The table lists the maximum atomic spin moment and maximum gap near the Fermi level of 10 point defects in crystals that contain oxygen, calculated with r2SCAN+rVV10 in VASP 6.6.1. The geometries come from a prior relaxation with PBE.

| crystal | crystal structure | defect | max. spin moment of an atom (μB) | max. gap near the Fermi level (eV) |
|---|---|---|---|---|
| MgZnCdO3 | Imm2 | Cu-doped, cell of 30 atoms | 0.65 | 0.7 |
| BiFeO3 | R3c | La-doped, cell of 30 atoms | 4.03 | 1.5 |
| NiCO3 | R-3c | Co-doped, cell of 40 atoms | 2.70 | 1.8 |
| LiTaO3 | Cmcm | Ta-on-Li antisite, cell of 30 atoms | 0.57 | 2.2 |
| TiO2 | Pnma | V-doped, cell of 24 atoms | 0.93 | 2.2 |
| ZrHfTi2O8 | Imm2 | Nb-doped, cell of 36 atoms | 0.26 | 2.7 |
| Ba2MgWO6 | Fm-3m | Ba vacancy, cell of 29 atoms | 0.21 | 3.0 |
| Li8HfO6 | R-3 | 16.7% N | 0.55 | 3.4 |
| YScB2O6 | R-3 | Y vacancy, cell of 39 atoms | 0.30 | 4.5 |
| HfO2 | P4_2/nmc | Y-doped, +0.75% biaxial strain in the (001) plane, cell of 24 atoms | 0.08 | 5.2 |

The tendency is clear but not strict: a larger maximum gap near the Fermi level usually means a smaller maximum atomic spin moment. The tendency fails for Co-doped NiCO3 and Cu-doped MgZnCdO3. Although Co-doped NiCO3 has the larger maximum gap near the Fermi level (1.8 eV against 0.7 eV), its maximum atomic spin moment is larger (2.70 μB against 0.65 μB). The 3 crystals that contain hafnium have a mean maximum gap near the Fermi level of 3.8 eV, the others one of 2.3 eV.